Listed below are 8 crystals that contain oxygen with their density and maximum atomic spin moment, calculated in the unnamed code at the PBE level.

```
crystal    structure  density (g/cm³)  max. spin moment of an atom (μB)
SrEuO2          P2/m            6.671                             6.585
KTi2FeO6      P4/mmm            4.114                             3.836
GaFe2O4         Imma            5.438                             3.301
SrCo3O4        Pm-3m            5.792                             2.536
CoSnO3           R-3            6.397                             2.483
NbVO4           Pmma            3.211                             1.079
Sr2MgReO6      Fm-3m            6.351                             0.422
Pt3RhO8         P2/m           10.309                             0.313
```

Of all entries, SrEuO2 has the largest maximum atomic spin moment (6.585 μB) and Pt3RhO8 the smallest maximum atomic spin moment (0.313 μB). No consistent trend connects the maximum atomic spin moment with the density here.